# A comparison of Debye temperature, estimated Vickers hardness and minimum optical phonon frequency for crystals that contain phosphorus

The table below lists the Debye temperature, estimated Vickers hardness and minimum optical phonon frequency of 18 crystals that contain phosphorus, all of which were calculated with PBEsol in VASP 6.6.1.

```json
[
  {"crystal": "B2PN", "structure": "Pmc2_1", "elastic Debye temperature (K)": 1311.48, "estimated Vickers hardness (GPa)": 33, "min. optical phonon at Γ (cm⁻¹)": 241.80},
  {"crystal": "InB3P4", "structure": "I-42m", "elastic Debye temperature (K)": 662.04, "estimated Vickers hardness (GPa)": 14, "min. optical phonon at Γ (cm⁻¹)": 143.19},
  {"crystal": "B4AsPN2", "structure": "P-42m", "elastic Debye temperature (K)": 1085.11, "estimated Vickers hardness (GPa)": 29, "min. optical phonon at Γ (cm⁻¹)": 282.70},
  {"crystal": "Ga4InAs2P3", "structure": "Cm", "elastic Debye temperature (K)": 356.65, "estimated Vickers hardness (GPa)": 7, "min. optical phonon at Γ (cm⁻¹)": 54.33},
  {"crystal": "AlB2PN2", "structure": "I-4m2", "elastic Debye temperature (K)": 1125.81, "estimated Vickers hardness (GPa)": 25, "min. optical phonon at Γ (cm⁻¹)": 277.26},
  {"crystal": "Al2Ga2AsP3", "structure": "Amm2", "elastic Debye temperature (K)": 434.56, "estimated Vickers hardness (GPa)": 7, "min. optical phonon at Γ (cm⁻¹)": 65.92},
  {"crystal": "Al3SbAsP", "structure": "Imm2", "elastic Debye temperature (K)": 367.69, "estimated Vickers hardness (GPa)": 5, "min. optical phonon at Γ (cm⁻¹)": 68.60},
  {"crystal": "Al4PN3", "structure": "R3m", "elastic Debye temperature (K)": 671.10, "estimated Vickers hardness (GPa)": 10, "min. optical phonon at Γ (cm⁻¹)": 95.32},
  {"crystal": "AlGa2Sb2P", "structure": "I-4m2", "elastic Debye temperature (K)": 301.28, "estimated Vickers hardness (GPa)": 5, "min. optical phonon at Γ (cm⁻¹)": 53.01},
  {"crystal": "Al3PN2", "structure": "I-4m2", "elastic Debye temperature (K)": 690.74, "estimated Vickers hardness (GPa)": 11, "min. optical phonon at Γ (cm⁻¹)": 172.35},
  {"crystal": "Ga4InSb4P", "structure": "I-4", "elastic Debye temperature (K)": 262.12, "estimated Vickers hardness (GPa)": 5, "min. optical phonon at Γ (cm⁻¹)": 60.54},
  {"crystal": "Al3Ga3AsP5", "structure": "P3m1", "elastic Debye temperature (K)": 440.50, "estimated Vickers hardness (GPa)": 7, "min. optical phonon at Γ (cm⁻¹)": 44.04},
  {"crystal": "Al5SbAs3P", "structure": "Cm", "elastic Debye temperature (K)": 374.36, "estimated Vickers hardness (GPa)": 6, "min. optical phonon at Γ (cm⁻¹)": 60.99},
  {"crystal": "Al2GaIn3As3P3", "structure": "Cm", "elastic Debye temperature (K)": 322.59, "estimated Vickers hardness (GPa)": 5, "min. optical phonon at Γ (cm⁻¹)": 56.97},
  {"crystal": "Al4PN3", "structure": "P-43m", "elastic Debye temperature (K)": 747.02, "estimated Vickers hardness (GPa)": 12, "min. optical phonon at Γ (cm⁻¹)": 236.49},
  {"crystal": "In3SbAsP", "structure": "Imm2", "elastic Debye temperature (K)": 231.34, "estimated Vickers hardness (GPa)": 4, "min. optical phonon at Γ (cm⁻¹)": 38.57},
  {"crystal": "AlIn4As3P2", "structure": "C2", "elastic Debye temperature (K)": 281.58, "estimated Vickers hardness (GPa)": 5, "min. optical phonon at Γ (cm⁻¹)": 62.47},
  {"crystal": "In4SbAsP2", "structure": "P-4m2", "elastic Debye temperature (K)": 242.43, "estimated Vickers hardness (GPa)": 4, "min. optical phonon at Γ (cm⁻¹)": 37.93}
]
```

The estimated Vickers hardness and the Debye temperature appear to be linked, since a higher estimated Vickers hardness generally comes with a higher Debye temperature in this set. When InB3P4 and Al3PN2 are compared, the tendency is reversed: InB3P4 has the higher estimated Vickers hardness, 14 GPa against 11 GPa, yet its Debye temperature is lower, 662.04 K against 690.74 K. The crystals Ga4InAs2P3 and Al5SbAs3P break the pattern as well, since Ga4InAs2P3 combines the higher estimated Vickers hardness of the two (7 GPa vs. 6 GPa) with a lower Debye temperature (356.65 K vs. 374.36 K). The two ends of the range of Debye temperature are B2PN, with the highest Debye temperature of 1311.48 K, and In3SbAsP, with the lowest Debye temperature of 231.34 K. Among the 4 crystals that contain boron, the Debye temperature averages 1046.11 K, whereas the other crystals average 408.85 K. It should be kept in mind that calculations of this kind do not show whether all of these crystals can actually be made, and some of them exist only on paper.